## Calculated mean nearest-neighbour distance, band gap, density and formation energy of crystals that contain selenium

The table below gives mean nearest-neighbour distance, band gap, density and formation energy for 11 crystals that contain selenium, calculated with PBEsol using VASP 6.6.1.

| crystal | mean nearest-neighbour distance (Å) | band gap (eV) | density (g/cm³) | formation energy (eV/atom) |
|---|---|---|---|---|
| Mg5Se2S3 (I-4m2) | 2.49 | 2.77 | 2.608 | -1.33 |
| Mg4SnSe3S2 (R-3m) | 2.70 | 0.87 | 4.218 | -1.14 |
| Zn3HgTe2Se2 (Pmm2) | 2.54 | 0.26 | 6.306 | -0.41 |
| NbPt2Te2Se4 (C2/m) | 2.58 | 0.00 | 8.416 | -0.32 |
| Mg2ZnCdSe4 (Pm) | 2.51 | 1.33 | 4.385 | -0.90 |
| SiSnSe4 (P2_1/c) | 2.51 | 0.00 | 5.542 | -0.15 |
| Be3Hg2SeS4 (R3m) | 2.22 | 0.00 | 5.644 | -0.54 |
| Sb4Te3Se2S (Cm) | 2.75 | 0.00 | 6.279 | 0.03 |
| Ba3Te2Se (P-6m2) | 3.41 | 1.66 | 5.161 | -1.78 |
| Na2Cd3SeS3 (R3m) | 2.61 | 1.18 | 4.070 | -0.69 |
| Zn3Cd3TeSe3S2 (Cm) | 2.46 | 0.76 | 5.348 | -0.57 |

Across the table, a higher formation energy tends to go with a smaller band gap. Mg5Se2S3 and Ba3Te2Se are an example where the tendency fails: the formation energy of Mg5Se2S3 is higher (-1.33 eV/atom against -1.78 eV/atom), and still its band gap, 2.77 eV, is larger than the 1.66 eV found for Ba3Te2Se.